Tin-doped crystals, calculated distance to the site's neighbours, change in volume per atom and maximum gap near the Fermi level

For 9 tin-doped crystals, the distance to the site's neighbours, change in volume per atom and maximum gap near the Fermi level were calculated with PBEsol using GPAW. The results are given below.

| crystal | crystal structure | defect | mean distance to neighbours (Å) | change in volume (%) | max. gap near the Fermi level (eV) |
|---|---|---|---|---|---|
| TiSi2O6 | C222 | Sn-doped, cell of 36 atoms | 1.9218 | 0.6 | 3.9 |
| SrTiO3 | I4/mcm | Sn-doped, cell of 40 atoms | 2.0285 | 1.4 | 2.0 |
| BAs | zinc blende | Sn-doped, cell of 54 atoms | 2.2016 | 1.0 | 0.9 |
| TaCu3Se3S | R3m | Sn-doped, cell of 32 atoms | 2.5416 | -0.6 | 1.3 |
| SiGe | zinc blende | Sn-doped, cell of 32 atoms | 2.5836 | 1.7 | 0.4 |
| SiGe2 | I-4m2 | Sn-doped, cell of 30 atoms | 2.5854 | 1.5 | 0.4 |
| AlGa4As5 | I-4 | Sn-doped, cell of 40 atoms | 2.6233 | 2.1 | 0.4 |
| AlGaAg2Se4 | I-4 | Sn-doped, cell of 32 atoms | 2.6787 | 2.5 | 0.2 |
| AlGa2Sb2As | Imm2 | Sn-doped, cell of 30 atoms | 2.7719 | 2.1 | 0.3 |

Of the crystals listed, Sn-doped TiSi2O6 has the largest maximum gap near the Fermi level (3.9 eV) and Sn-doped AlGaAg2Se4 the smallest maximum gap near the Fermi level (0.2 eV). In most cases, a larger maximum gap near the Fermi level goes with a smaller distance to the site's neighbours.

The tendency does not hold for Sn-doped TaCu3Se3S and Sn-doped BAs. Although Sn-doped TaCu3Se3S has the larger maximum gap near the Fermi level, 1.3 eV compared with 0.9 eV, its distance to the site's neighbours of 2.5416 Å is larger than the 2.2016 Å of Sn-doped BAs. The mean maximum gap near the Fermi level is 0.3 eV among the 3 crystals that contain gallium and 1.5 eV among the others.